# Crystals of two elements and their calculated volume per atom, maximum zone-centre phonon frequency without LO shift and density

Listed below are the volume per atom, maximum zone-centre phonon frequency without LO shift and density of 15 crystals of two elements, as calculated using PBE+D4 and the VASP code.

| crystal | volume per atom (Å³) | max. phonon at Γ, no LO shift (cm⁻¹) | density (g/cm³) |
|---|---|---|---|
| HgTe (zinc blende) | 35.08 | 108 | 7.8 |
| HgSe (zinc blende) | 29.55 | 123 | 7.9 |
| Bi2Te3 (R-3m) | 33.60 | 142 | 7.9 |
| HgS (zinc blende) | 25.99 | 167 | 7.4 |
| Bi2Se3 (R-3m) | 28.14 | 181 | 7.7 |
| GaSb (wurtzite) | 28.52 | 225 | 5.6 |
| MgZn (WC type) | 18.08 | 258 | 4.1 |
| MgI2 (CdI2 type) | 33.67 | 265 | 4.6 |
| GaAs (wurtzite) | 22.71 | 267 | 5.3 |
| MgCl2 (CdI2 type) | 22.35 | 348 | 2.4 |
| GaP (wurtzite) | 20.02 | 373 | 4.2 |
| AlP (zinc blende) | 20.24 | 442 | 2.4 |
| Cu2O (Pn-3m) | 12.91 | 641 | 6.1 |
| AlN (zinc blende) | 10.41 | 658 | 3.3 |
| AlN (wurtzite) | 10.38 | 727 | 3.3 |

Of all entries, HgTe shows the largest volume per atom, 35.08 Å³, and AlN (wurtzite) the smallest, 10.38 Å³. Crystals with a larger volume per atom tend to have a lower maximum zone-centre phonon frequency without LO shift. Not all crystals follow this pattern. The volume per atom is larger for MgI2 (33.67 Å³) than for HgS (25.99 Å³), whereas the maximum zone-centre phonon frequency without LO shift of MgI2 (265 cm⁻¹) is higher than that of HgS (167 cm⁻¹). A further exception is found for MgCl2 and MgZn. Although MgCl2 has the larger volume per atom (22.35 Å³ against 18.08 Å³), its maximum zone-centre phonon frequency without LO shift is higher than that of MgZn (348 cm⁻¹ against 258 cm⁻¹). Averaged over the 3 crystals that contain aluminium, the volume per atom is 13.68 Å³, and over the others 25.89 Å³.